Calculations with PET-MAD-S 1.6 in UPET 0.3.1 supplied the minimum optical phonon frequency and shear modulus for the 12 crystals of space group Cm that contain germanium listed here.

```
crystal     min. optical phonon at Γ (cm⁻¹)  shear modulus (GPa)
W4Si5Ge3                              109.5                158.4
TaW3Si6Ge2                            108.8                156.4
Ge3C                                   71.2                 64.8
NbW3Si6Ge2                            111.1                159.0
Ge4Te3Se                               61.4                 22.6
Si5GePb2                               51.6                 34.1
GeSnTeS                                71.0                 15.0
HfW3Si6Ge2                            100.3                140.2
VW3Si6Ge2                             106.4                160.7
Si5GeSn2                               76.5                 39.7
TaSi3Ge3C                              56.9                 25.4
Ge3TeSeS                               68.6                 19.0
```

Of all the entries, NbW3Si6Ge2 shows the highest minimum optical phonon frequency and Si5GePb2 the lowest: 111.1 cm⁻¹ against 51.6 cm⁻¹. As a rule, though not without exceptions, the minimum optical phonon frequency rises with the shear modulus. The tendency does not hold everywhere. For Si5GePb2, the shear modulus is 34.1 GPa, above the 15.0 GPa of GeSnTeS, but the minimum optical phonon frequency of Si5GePb2, 51.6 cm⁻¹, is lower than that of GeSnTeS, 71.0 cm⁻¹. Replacing one element by its heavier neighbours in the same group does not move the minimum optical phonon frequency in a single direction: VW3Si6Ge2 106.4 cm⁻¹, NbW3Si6Ge2 111.1 cm⁻¹, TaW3Si6Ge2 108.8 cm⁻¹. The 5 crystals that contain tungsten have a mean minimum optical phonon frequency of 107.2 cm⁻¹, the others one of 65.3 cm⁻¹.